Table of density of states near the Fermi level and work function: films with (10-10) faces

We calculated the density of states near the Fermi level and work function of 12 films with (10-10) faces with LDA, using CP2K 2026.2. The results are collected in the table. All structures come from a preceding relaxation carried out with PBE.

\begin{tabular}{lrrrr}
\hline
crystal & crystal structure & film & DOS within 0.2 eV of the Fermi level (states/eV per atom) & work function (eV) \\
\hline
TiAlC2(10-10) & R-3m & 5.3 Å & 0.393 & 4.04 \\
Zr2CN(10-10) & R-3m & 3.8 Å & 0.415 & 2.98 \\
ZrN(10-10) & NiAs type & 5.5 Å & 0.425 & 3.66 \\
Al3Ni2(10-10) & P-3m1 & 10.5 Å & 0.431 & 4.64 \\
CrSb(10-10) & NiAs type & 10.4 Å & 0.465 & 5.04 \\
TiO(10-10) & P-62m & 16.0 Å & 0.476 & 3.61 \\
CrGeTe2(10-10) & P-3m1 & 3.6 Å & 0.575 & 5.00 \\
FeGe(10-10) & P6/mmm & 5.7 Å & 0.698 & 4.26 \\
TiAl3Ni2(10-10) & P-3m1 & 9.7 Å & 0.727 & 4.17 \\
V3CN2(10-10) & P-3m1 & 10.1 Å & 0.753 & 4.64 \\
LaZnNi(10-10) & P-62m & 6.3 Å & 0.909 & 2.98 \\
Sc2Pb(10-10) & P6\_3/mmc & 13.3 Å & 1.607 & 3.79 \\
\hline
\end{tabular}

In this table, the work function and the density of states near the Fermi level show no clear relation. No crystal in the table exceeds the density of states near the Fermi level of Sc2Pb(10-10), which is 1.607 states/eV per atom, and none falls below that of TiAlC2(10-10), which is 0.393 states/eV per atom.